Bulk modulus, mean nearest-neighbour distance and shear modulus for a set of crystals that contain arsenic

We report calculated bulk modulus, mean nearest-neighbour distance and shear modulus for 14 crystals that contain arsenic. Calculations used MACE-MPA-0 in MACE.

```
crystal       structure  bulk modulus (GPa)  mean nearest-neighbour distance (Å)  shear modulus (GPa)
MgAs2O6        P4_2/mnm                 175                                1.884                111.8
Ga2In3As3N2          Cm                  68                                2.233                 26.7
Al4SbAsP2           R3m                  79                                2.425                 34.1
Al4As3P              Cm                  88                                2.428                 37.1
PdPtAs4             P-1                  99                                2.453                 44.6
Al2InAs3             Cm                  68                                2.505                 29.4
Al4InSbAs4         Imm2                  66                                2.524                 28.1
Ga3InAs4          P-43m                  56                                2.527                 25.3
Al4Sb3As          P-43m                  56                                2.579                 26.7
In7As2P5            R3m                  64                                2.600                 25.9
SrNiWAs2          I-4m2                  74                                2.648                 24.1
Ca6Sb2AsN         Fm-3m                  50                                2.691                 26.4
Y2Sc2AlInAs6       P2/m                  76                                2.788                 32.9
LaAs           P6_3/mmc                  57                                2.979                 17.3
```

A larger mean nearest-neighbour distance is mostly accompanied by a lower shear modulus. For Y2Sc2AlInAs6 and Ga3InAs4 the trend does not hold: Y2Sc2AlInAs6 has the larger mean nearest-neighbour distance (2.788 Å, 2.527 Å for Ga3InAs4), and its shear modulus of 32.9 GPa is higher than the 25.3 GPa of Ga3InAs4. Another exception concerns PdPtAs4 and Ga2In3As3N2. Although PdPtAs4 has the larger mean nearest-neighbour distance of the two (2.453 Å against 2.233 Å), the shear modulus of PdPtAs4 is higher (44.6 GPa against 26.7 GPa). The largest mean nearest-neighbour distance is found for LaAs, the smallest mean nearest-neighbour distance for MgAs2O6.